Listed below are 9 crystals that contain oxygen with their minimum direct gaps, as computed with PW91 in SIESTA. Before these calculations, the structures had been relaxed with PBEsol. The column of mean atomic mass depends only on the formula of each crystal, not on the calculations.

| crystal | minimum direct gap (eV) | mean atomic mass (u) |
|---|---|---|
| Al8C4S3O (R3m) | 0.37 | 23.5 |
| BaV2Ni2O8 (R-3) | 1.18 | 37.3 |
| ZrSnPb2O6 (P4/mmm) | 2.41 | 72.0 |
| ZrGe3O8 (Cm) | 2.65 | 36.4 |
| Mg4CdO5 (I4/mmm) | 2.87 | 29.0 |
| SrZr2PbO6 (Pmm2) | 3.42 | 57.3 |
| Mg3ZnO4 (Pm-3m) | 3.48 | 25.3 |
| ZrHf3O8 (I-42m) | 4.43 | 62.9 |
| LiAlO2 (P4_12_12) | 4.77 | 16.5 |

LiAlO2 has the largest minimum direct gap in the table, 4.77 eV. The smallest value, 0.37 eV, belongs to Al8C4S3O. Among the crystals listed, the minimum direct gap gives no clear indication of the mean atomic mass. SrZr2PbO6 and Mg3ZnO4 have nearly the same minimum direct gap (3.42 eV and 3.48 eV) but clearly different values of mean atomic mass (57.3 u and 25.3 u).